Each row of the table is one of 10 crystals that contain tellurium. The columns hold band gap and mean nearest-neighbour distance. These were obtained from calculations with rVV10 in Quantum ESPRESSO.

```
crystal           band gap (eV)  mean nearest-neighbour distance (Å)
GaAsP2Te6 (R3)            0.202                                2.609
Hf3Te2 (I4/mmm)           0.000                                2.984
WMoTe3S (P3m1)            0.294                                2.671
MoTe2 (P6_3mc)            0.658                                2.775
Cd3SnTe2Se2 (Pm)          0.000                                2.916
InTe (rock salt)          0.000                                3.157
ZrTe2 (Pa-3)              0.000                                2.956
GeTe (R3m)                0.593                                2.876
PdTe2 (Pbca)              0.000                                2.805
HfTe2 (P6_3/mmc)          0.000                                2.941
```

Of all crystals in the table, InTe has the largest mean nearest-neighbour distance, with 3.157 Å. GaAsP2Te6 has the smallest, with 2.609 Å. In this table, a larger mean nearest-neighbour distance tends to go with a smaller band gap. The tendency has exceptions. MoTe2 and GaAsP2Te6 are an example of an exception. Although the mean nearest-neighbour distance of MoTe2 is larger, at 2.775 Å against 2.609 Å, its band gap is larger, at 0.658 eV against 0.202 eV.